### Sheets that contain molybdenum: ionisation energy, electron affinity and minimum direct gap

Calculated ionisation energy, electron affinity and minimum direct gap for 7 sheets that contain molybdenum. Method r2SCAN, program VASP 6.6.1. Crystal structures were relaxed with PBE+D3(BJ) before these calculations.

\begin{tabular}{lrrrr}
\hline
crystal & form & ionisation energy (eV) & electron affinity (eV) & minimum direct gap (eV) \\
\hline
WMoTeSe3 & 2 layers & 4.641 & 3.6 & 1.32 \\
MoSe2 & turned 180°, Se over Se & 5.496 & 3.9 & 1.67 \\
WMoSe2S2 & single layer & 5.656 & 3.9 & 1.80 \\
WMoSe4 & 3 layers & 5.099 & 4.0 & 1.36 \\
MoTeSe & 4 layers & 5.034 & 4.5 & 1.39 \\
MoSeS & single layer & 5.742 & 4.0 & 1.78 \\
WMo3S8 & single layer & 6.053 & 4.1 & 1.91 \\
\hline
\end{tabular}

WMo3S8 has the largest minimum direct gap in the table, 1.91 eV. WMoTeSe3 has the smallest, 1.32 eV. Where the ionisation energy is higher, the minimum direct gap is mostly larger too. WMoSe4 and MoTeSe go against the trend. Ionisation energy: 5.099 eV and 5.034 eV. Minimum direct gap: 1.36 eV and 1.39 eV, so the minimum direct gap of WMoSe4 is smaller. 3 crystals contain sulfur. Their mean minimum direct gap is 1.83 eV, against 1.44 eV for the rest.